Here are the effective hole mass and minimum direct gap for 7 crystals that contain phosphorus. All values were calculated with RPBE, using GPAW 26.7.0.

```
crystal    structure  hole mass (mₑ)  minimum direct gap (eV)
Al2AsP           R3m             0.3                     2.09
Al5InP6         P3m1             0.4                     1.99
Al3As2P         P3m1             0.3                     1.97
AlInP2         P-4m2             0.2                     1.55
AlGa2As2P       Imm2             0.2                     0.97
Al2InSbP2      I-4m2             0.2                     0.90
Ga2AsP           R3m             0.1                     0.59
```

Al2AsP has the largest minimum direct gap in the table, 2.09 eV, and Ga2AsP the smallest, 0.59 eV. There is a general tendency for the effective hole mass and the minimum direct gap to rise together, though not in every case. Compare Al5InP6 and Al2AsP: the effective hole mass is larger for Al5InP6 (0.4 mₑ, against 0.3 mₑ), but the minimum direct gap is smaller (1.99 eV, against 2.09 eV).